Calculations with MACE-MPA-0 in MACE yield the mean nearest-neighbour distance and density of the 9 crystals of space group P-6 in the table. The column of mean atomic mass is derived from the formula rather than calculated.

```
crystal	mean nearest-neighbour distance (Å)	mean atomic mass (u)	density (g/cm³)
Pt6Si2Ge	2.4740	144.4	15.872
La2I3Br3	3.1916	112.3	5.097
HfWN2	2.0947	97.6	14.092
CaHgGeSe3	2.6542	91.7	4.625
Ta5VN6	2.0531	86.6	13.240
TaNi6SiGe	2.4100	70.4	9.750
VRuN2	1.9705	45.0	7.646
CaMgCuS3	2.4088	37.4	2.935
V3Ga3N8	1.8070	33.9	4.214
```

Where the mean nearest-neighbour distance is larger, the mean atomic mass is mostly higher too. The tendency does not hold for TaNi6SiGe and HfWN2: the mean nearest-neighbour distance of TaNi6SiGe is larger (2.4100 Å against 2.0947 Å), but its mean atomic mass, 70.4 u, is lower than that of HfWN2, 97.6 u. CaMgCuS3 likewise departs from the trend. With a larger mean nearest-neighbour distance than Ta5VN6 (2.4088 Å against 2.0531 Å), it has a mean atomic mass that is lower, 37.4 u against 86.6 u. The mean nearest-neighbour distance of La2I3Br3, 3.1916 Å, is the largest in the table, and that of V3Ga3N8, 1.8070 Å, is the smallest.